The Poisson's ratio, band gap, shear modulus and formation energy of 14 crystals of space group Amm2 were computed with PBE in VASP 6.6.1. The table collects the results.

| crystal | Poisson's ratio | band gap (eV) | shear modulus (GPa) | formation energy (eV/atom) |
|---|---|---|---|---|
| AlGa3SbP3 | 0.2366 | 0.00 | 42 | -0.3148 |
| K5PS4Cl2 | 0.2869 | 2.77 | 6 | -1.2858 |
| Li2TaNbO6 | 0.3613 | 3.38 | 21 | -2.5473 |
| BaCaTi4Pb2O12 | 0.2402 | 2.22 | 42 | -2.7395 |
| Ba2TiPbO6 | 0.2477 | 0.58 | 57 | -2.4000 |
| Al4BiP3 | 0.2630 | 0.00 | 37 | -0.3542 |
| In4SbAsP2 | 0.2815 | 0.00 | 25 | -0.1699 |
| Zr3Ru2WSi3 | 0.2634 | 0.00 | 107 | -0.8346 |
| Ga4SbP3 | 0.2321 | 0.00 | 42 | -0.2894 |
| Al4AsP3 | 0.2587 | 1.35 | 45 | -0.5890 |
| Ca2ZnPt | 0.3008 | 0.00 | 21 | -0.6502 |
| NbInPb2O6 | 0.3585 | 2.68 | 24 | -1.8054 |
| Al4SbP3 | 0.2586 | 0.43 | 41 | -0.4462 |
| Sc2TaNbN4O2 | 0.3865 | 1.29 | 36 | -1.8678 |

The Poisson's ratio tends to be lower in crystals whose shear modulus is higher. The tendency does not hold for Zr3Ru2WSi3 and AlGa3SbP3. Although the shear modulus of Zr3Ru2WSi3 is higher (107 GPa against 42 GPa), its Poisson's ratio is higher (0.2634 against 0.2366).

Sc2TaNbN4O2 and K5PS4Cl2 likewise depart from the trend. Of the two, Sc2TaNbN4O2 has the higher shear modulus (36 GPa and 6 GPa). The Poisson's ratio of Sc2TaNbN4O2 (0.3865) is nonetheless higher than that of K5PS4Cl2 (0.2869). Zr3Ru2WSi3 has the highest shear modulus, at 107 GPa, and K5PS4Cl2 the lowest, at 6 GPa.